Below are effective hole mass and band gap for 9 crystals that contain tungsten. All values come from rev-vdW-DF2 calculations run in CP2K. Before these calculations, the structures were relaxed with PBE+D3(BJ).

```
crystal,structure,hole mass (mₑ),band gap (eV)
WMoSe2S2,Pm,0.8,0.703
W3MoS8,Pmm2,0.6,0.797
W3MoSe6S2,P3m1,1.0,0.601
Cu2WSe2S2,Fmm2,0.7,1.183
W3MoSe2S6,Cm,0.7,0.775
WMoTe4,Cm,1.3,0.685
W4Te3Se5,Cm,0.9,0.747
W4SeS7,Pm,0.6,0.816
W3MoTe4Se4,Pmm2,1.1,0.700
```

Cu2WSe2S2 and W3MoSe6S2 mark the two ends of the range in band gap, with 1.183 eV and 0.601 eV. For most crystals, the larger the effective hole mass, the smaller the band gap.

Compare Cu2WSe2S2 and W3MoS8. With 0.7 mₑ, the effective hole mass of Cu2WSe2S2 is larger than the 0.6 mₑ of W3MoS8, yet its band gap, 1.183 eV, is larger than 0.797 eV. The 6 crystals that contain molybdenum have a mean band gap of 0.710 eV, the others one of 0.915 eV.